Here you'll find 8 point defects in crystals that contain niobium. For each, the distance to the site's neighbours, change in volume per atom and density of states near the Fermi level were calculated with PBE in GPAW.

| crystal | crystal structure | defect | mean distance to neighbours (Å) | change in volume (%) | DOS within 0.4 eV of the Fermi level (states/eV per atom) |
|---|---|---|---|---|---|
| NbGe2 | P6_222 | 16.7% Ta | 2.8125 | −0.039 | 0.359 |
| Ti3Nb3Al2C4 | P-3m1 | 11.1% Sc | 2.2202 | 0.922 | 0.352 |
| Ta3Nb3Ga4 | Amm2 | 25% Sn | 2.8148 | 4.381 | 0.402 |
| Ta3Nb3As2P4 | Cm | 16.7% Hf | 2.6137 | 1.077 | 0.289 |
| NbSi2 | P6_222 | 5.56% As | 2.8954 | 0.567 | 0.332 |
| Nb2C | CdI2 type | 16.7% S | 2.3489 | 3.708 | 0.482 |
| Nb2AlC | P6_3/mmc | Cd-doped, −0.75% biaxial strain in the (0001) plane, cell of 32 atoms | 3.0152 | 0.848 | 0.387 |
| TaNb2C3 | P-3m1 | W-doped, cell of 24 atoms | 2.2160 | −0.632 | 0.349 |

The largest distance to the site's neighbours in the table belongs to Cd-doped Nb2AlC, at 3.0152 Å, and the smallest distance to the site's neighbours belongs to W-doped TaNb2C3, at 2.2160 Å. For this set, the density of states near the Fermi level and the distance to the site's neighbours look largely unrelated. The 4 crystals that contain carbon have a mean distance to the site's neighbours of 2.4501 Å, the others one of 2.7841 Å. NbGe2 with 16.7% Ta and Ti3Nb3Al2C4 with 11.1% Sc nearly match in density of states near the Fermi level (0.359 states/eV per atom and 0.352 states/eV per atom), while their values of distance to the site's neighbours, 2.8125 Å and 2.2202 Å, are clearly apart.